We calculated the bulk modulus, mean nearest-neighbour distance, maximum zone-centre phonon frequency without LO shift and shear modulus of 9 crystals of two elements with optB88-vdW, running the calculations in CP2K. The table gathers the results.

| crystal | structure | bulk modulus (GPa) | mean nearest-neighbour distance (Å) | max. phonon at Γ, no LO shift (cm⁻¹) | shear modulus (GPa) |
|---|---|---|---|---|---|
| ZrN | rock salt | 254 | 2.307 | 473.5 | 146 |
| TiSe2 | CdI2 type | 35 | 2.571 | 281.7 | 22 |
| ReTe2 | P6_3/mmc | 40 | 2.740 | 213.5 | 13 |
| AlSb | zinc blende | 48 | 2.701 | 306.8 | 30 |
| RuSi | CsCl type | 238 | 2.556 | 196.3 | 92 |
| TiC | rock salt | 254 | 2.169 | 504.0 | 181 |
| WTe2 | R3m | 37 | 2.762 | 229.2 | 24 |
| SiGe | zinc blende | 71 | 2.433 | 396.0 | 56 |
| LaH2 | fluorite | 70 | 2.447 | 965.6 | 35 |

Sort the rows by mean nearest-neighbour distance and the maximum zone-centre phonon frequency without LO shift mostly drops as you go, so a larger mean nearest-neighbour distance usually means a lower maximum zone-centre phonon frequency without LO shift. AlSb and RuSi run against this tendency. AlSb has the larger mean nearest-neighbour distance of the two (2.701 Å and 2.556 Å), while its maximum zone-centre phonon frequency without LO shift is higher (306.8 cm⁻¹ and 196.3 cm⁻¹). Scanning the maximum zone-centre phonon frequency without LO shift column, you will find the largest value for LaH2, at 965.6 cm⁻¹, and the smallest for RuSi, at 196.3 cm⁻¹. For SiGe, the mean nearest-neighbour distance is 2.433 Å and the maximum zone-centre phonon frequency without LO shift is 396.0 cm⁻¹. For LaH2, the mean nearest-neighbour distance is 2.447 Å, close to that of SiGe, but the maximum zone-centre phonon frequency without LO shift is 965.6 cm⁻¹.